Table of Poisson's ratio, volume per atom and Debye temperature for crystals of four elements

What follows are calculated Poisson's ratio, volume per atom and Debye temperature for 6 crystals of four elements. I did the calculations in UPET at the PET-OMat-S level.

\begin{tabular}{lrrr}
\hline
crystal & Poisson's ratio & volume per atom (Å³) & elastic Debye temperature (K) \\
\hline
CrCuGe2O6 (R3) & 0.28 & 10.28 & 569 \\
Na12Zn2SeS7 (P3m1) & 0.30 & 22.33 & 280 \\
CdCuGe2P4 (I-4) & 0.31 & 21.02 & 318 \\
Mg3Be2CdTe6 (Cm) & 0.32 & 30.48 & 206 \\
MgCd3HgS5 (R3m) & 0.35 & 25.69 & 220 \\
TiTa8NbMo2 (P-1) & 0.39 & 17.74 & 235 \\
\hline
\end{tabular}

Where the Poisson's ratio is higher, the Debye temperature is mostly lower. One case that goes against this is TiTa8NbMo2 and Mg3Be2CdTe6: TiTa8NbMo2 has the higher Poisson's ratio of the two (0.39 against 0.32), yet its Debye temperature of 235 K is higher than the 206 K of Mg3Be2CdTe6. Of all the crystals here, TiTa8NbMo2 has the highest Poisson's ratio, 0.39, and CrCuGe2O6 the lowest Poisson's ratio, 0.28.